### Calculated density of states near the Fermi level, mean nearest-neighbour distance and formation energy of crystals that contain aluminium

Calculated values of density of states near the Fermi level, mean nearest-neighbour distance and formation energy for 17 crystals that contain aluminium are collected in the table. All calculations used LDA and were run in VASP 6.6.1.

| crystal | structure | DOS within 0.2 eV of the Fermi level (states/eV per atom) | mean nearest-neighbour distance (Å) | formation energy (eV/atom) |
|---|---|---|---|---|
| Hf2Al3Ir | R-3m | 0.62 | 2.697 | -0.7136 |
| ZnAl | P4/mmm | 0.38 | 2.593 | 0.0880 |
| TaAlCo6 | P4/mmm | 1.29 | 2.449 | -0.2919 |
| NbAl6W | P4/mmm | 0.45 | 2.679 | -0.2846 |
| AlCu6Pt | R-3m | 0.34 | 2.455 | -0.1233 |
| Ti2TaAl3 | P4/mmm | 0.70 | 2.768 | -0.3615 |
| Nb4AlN5 | R-3m | 0.39 | 2.126 | -1.4150 |
| Al3Rh | P6_3/mmc | 0.21 | 2.481 | -0.6532 |
| TaAlMoC | P6_3mc | 0.40 | 2.272 | -0.3896 |
| Al3Ni2Rh | P4/mmm | 0.37 | 2.481 | -0.8291 |
| Al3Cu2Rh | P4/mmm | 0.34 | 2.546 | -0.5089 |
| TiAl | P4/mmm | 0.90 | 2.768 | -0.4257 |
| La2Al3Pb | Pmm2 | 0.43 | 2.800 | -0.4659 |
| Sc3AlC | Pm-3m | 0.24 | 2.399 | -0.6276 |
| NbAlCo2 | P4/mmm | 0.71 | 2.476 | -0.4315 |
| AlSiGeO6 | P2 | 0.75 | 1.655 | -2.4249 |
| AlPd3 | Cu3Au type | 0.79 | 2.702 | -0.6441 |

The density of states near the Fermi level ranges from 0.21 states/eV per atom for Al3Rh to 1.29 states/eV per atom for TaAlCo6. The density of states near the Fermi level and the mean nearest-neighbour distance show no clear relation in this table. Averaged over the 3 crystals that contain tantalum, the density of states near the Fermi level is 0.80 states/eV per atom, against 0.49 states/eV per atom for the rest.